### Calculated Debye temperature, elastic constant C44, lattice parameter a and formation energy for crystals of space group Pm-3

The table below lists the Debye temperature, elastic constant C44, lattice parameter a and formation energy of 9 crystals of space group Pm-3, which I calculated with SevenNet-l3i5 in SevenNet.

| crystal | elastic Debye temperature (K) | C44 (GPa) | a (Å) | formation energy (eV/atom) |
|---|---|---|---|---|
| Mn6FeNi | 479.12 | 69 | 4.4880 | -0.015 |
| Cr6FeNi | 442.37 | 60 | 4.5130 | -0.004 |
| Mn6AlIn | 383.87 | 40 | 4.6434 | 0.063 |
| V6NiSi | 424.32 | 61 | 4.6771 | -0.317 |
| V6NiGe | 355.92 | 52 | 4.7234 | -0.243 |
| V6AlAs | 381.61 | 47 | 4.7850 | -0.300 |
| V6NiSn | 307.77 | 45 | 4.8202 | -0.062 |
| Ta6FeNi | 276.68 | 50 | 5.1206 | -0.025 |
| Ta6HgSn | 191.98 | 19 | 5.3231 | 0.071 |

- Mn6FeNi had the highest elastic constant C44 in the table (69 GPa), and Ta6HgSn had the lowest elastic constant C44 (19 GPa).
- There was a general tendency for a higher elastic constant C44 to go with a higher Debye temperature.
- One exception was Ta6FeNi: its elastic constant C44 was higher than that of Mn6AlIn (50 GPa against 40 GPa), yet its Debye temperature was lower (276.68 K against 383.87 K).